Density of states near the Fermi level, density, volume per atom and formation energy of crystals of space group C2/m

The table below lists the density of states near the Fermi level, density, volume per atom and formation energy of 12 crystals of space group C2/m, all calculated with r2SCAN+rVV10 in the unnamed plane-wave code.

```
crystal,DOS within 0.2 eV of the Fermi level (states/eV per atom),density (g/cm³),volume per atom (Å³),formation energy (eV/atom)
SiGePb,0.1,6.4,26.70,0.2380
TaAg5,0.4,11.8,16.91,0.2279
TaCo5,0.8,11.3,11.63,-0.0012
Al5Ni,0.4,3.7,14.45,-0.1423
NiSbS3,0.4,4.8,19.24,-0.2179
Ga4Ni3,0.4,7.7,14.04,-0.2646
TaIr5,0.8,21.7,14.56,-0.3840
Ga4Te3S3,0.2,5.2,24.02,-0.4025
In4Te3S3,0.1,5.6,27.83,-0.5175
Ti2WSe6,0.5,6.5,21.34,-0.9683
Ti2TaS6,0.4,4.5,19.37,-1.4983
Zr2TaS6,0.3,4.8,21.57,-1.6425
```

Of all the crystals in the table, In4Te3S3 has the largest volume per atom, 27.83 Å³, and TaCo5 the smallest, 11.63 Å³. On the whole, the density of states near the Fermi level is lower where the volume per atom is larger. This is a tendency, not a strict law. Ti2WSe6 is an exception: its volume per atom is larger than that of TaAg5 (21.34 Å³ against 16.91 Å³), yet its density of states near the Fermi level is higher, 0.5 states/eV per atom against 0.4 states/eV per atom.